This table covers formation energy, minimum direct gap and effective electron mass for 11 crystals of space group P4mm. The numbers come from calculations. They were run in VASP 6.6.1 with r2SCAN+D3(BJ). The mean atomic mass is known from the formula alone. The calculations do not produce it.

\begin{tabular}{lrrrr}
\hline
crystal & formation energy (eV/atom) & minimum direct gap (eV) & electron mass (mₑ) & mean atomic mass (u) \\
\hline
Cu2Bi2SeSO2 & -0.800 & 0.86 & 0.267 & 86 \\
CdSnO2 & -1.146 & 1.23 & 0.343 & 66 \\
ZnSn5O6 & -1.375 & 1.48 & 0.382 & 63 \\
ZnCdSn2O4 & -1.276 & 1.36 & 0.393 & 60 \\
MgSn5O6 & -1.599 & 1.65 & 0.375 & 59 \\
MgSn3O4 & -1.689 & 2.01 & 0.461 & 56 \\
MgHfO3 & -3.195 & 2.97 & 0.419 & 50 \\
MgZnSn2O4 & -1.700 & 1.71 & 0.371 & 49 \\
MgSnO3 & -1.987 & 2.05 & 0.251 & 38 \\
MgZrO3 & -3.091 & 3.16 & 0.453 & 33 \\
MgGeO3 & -2.128 & 3.33 & 0.267 & 29 \\
\hline
\end{tabular}

The top value of the formation energy belongs to Cu2Bi2SeSO2: -0.800 eV/atom. The bottom value belongs to MgHfO3: -3.195 eV/atom. The formation energy tends to go against the minimum direct gap. Crystals whose minimum direct gap is larger mostly have a formation energy that is lower. Not every pair fits. MgGeO3 has the larger minimum direct gap, 3.33 eV compared with 2.97 eV for MgHfO3. Its formation energy, -2.128 eV/atom, is higher than the -3.195 eV/atom of MgHfO3. Group the crystals by whether they contain magnesium. The 7 that do average -2.198 eV/atom in formation energy. The others average -1.149 eV/atom.